Values of density, Drude plasma energy, product of resistivity and mean free path and mean nearest-neighbour distance calculated for crystals with the bcc structure

Calculated values of density, Drude plasma energy, product of resistivity and mean free path and mean nearest-neighbour distance for 6 crystals with the bcc structure are collected in the table. All calculations used revPBE and were run in SIESTA 5.4.2.

| crystal | density (g/cm³) | Drude plasma energy (eV) | resistivity × mean free path (×10⁻¹⁶ Ω m²) | mean nearest-neighbour distance (Å) |
|---|---|---|---|---|
| Na | 0.993 | 6.040 | 14.56 | 3.682 |
| Ta | 16.259 | 8.615 | 4.35 | 2.885 |
| Nb | 8.399 | 8.945 | 4.02 | 2.879 |
| Mo | 9.975 | 8.427 | 6.18 | 2.748 |
| Li | 0.554 | 6.691 | 9.61 | 3.001 |
| W | 18.630 | 7.250 | 8.95 | 2.771 |

Crystals with a larger mean nearest-neighbour distance tend to have a lower density. One departure from this trend concerns Na and Li. Although the mean nearest-neighbour distance of Na is larger (3.682 Å versus 3.001 Å), its density is higher (0.993 g/cm³ versus 0.554 g/cm³). Although the mean nearest-neighbour distance is almost equal for the two crystals (2.748 Å for Mo, 2.771 Å for W), they differ clearly in density (9.975 g/cm³ against 18.630 g/cm³). Na has the largest mean nearest-neighbour distance in the table, at 3.682 Å, and Mo the smallest, at 2.748 Å. revPBE tends to give slightly larger volumes than measured, which makes the densities slightly too low.